### Films that contain silicon: ionisation energy and minimum direct gap

The table lists the ionisation energy and minimum direct gap of 17 films that contain silicon, calculated with LDA in SIESTA. The crystal structures were relaxed beforehand with PBEsol.

```
crystal,crystal structure,film,ionisation energy (eV),minimum direct gap (eV)
NaSi2N3(110),Cmc2_1,14.3 Å,4.55,3.5
Si2GeN4(010),P2_1/m,4.4 Å,6.11,0.7
MgSiP2(010),Pna2_1,12.1 Å,5.61,1.7
CsKSiF6(110),F-43m,9.1 Å,8.13,6.8
SiGeO4(010),Cmmm,12.2 Å,8.08,2.2
SiSn(010),Amm2,"12.7 Å, H-capped",4.52,0.9
TiSiC2(11-20),R3m,7.9 Å,4.24,0.8
ZnSiN2(11-20),R3m,9.2 Å,5.58,1.3
Si2Ge(11-20),P-3m1,"5.8 Å, H-capped",4.83,1.4
SiO2(110),C222_1,8.7 Å,8.57,5.3
Si2GeSn(11-20),R3m,"6.1 Å, H-capped",4.81,1.4
Mg2Si(111),–,"15 Å, Mg at the surface",3.13,1.3
MgSiO3(001),C2/m,16.5 Å,6.28,2.7
SiGe3(10-11),R-3m,"6.8 Å, H-capped",4.80,1.3
Si5Sn(100),I-4m2,"7.9 Å, H-capped",4.54,0.8
CaAl2Si2(11-20),P-3m1,4.1 Å,4.28,0.9
CaMg3Si2(111),–,"15 Å, Ca at the surface",0.91,0.5
```

- The ionisation energy mostly follows the minimum direct gap. A crystal whose minimum direct gap is larger usually also has a higher ionisation energy.
- The tendency does not hold for NaSi2N3(110) and Si2GeN4(010). With a minimum direct gap of 3.5 eV against 0.7 eV, NaSi2N3(110) still has an ionisation energy of 4.55 eV, which is lower than the 6.11 eV of Si2GeN4(010).
- Likewise, Mg2Si(111) has a larger minimum direct gap than Si5Sn(100) (1.3 eV against 0.8 eV) but an ionisation energy that is lower (3.13 eV against 4.54 eV).
- Across the table the minimum direct gap ranges from 0.5 eV for CaMg3Si2(111) to 6.8 eV for CsKSiF6(110).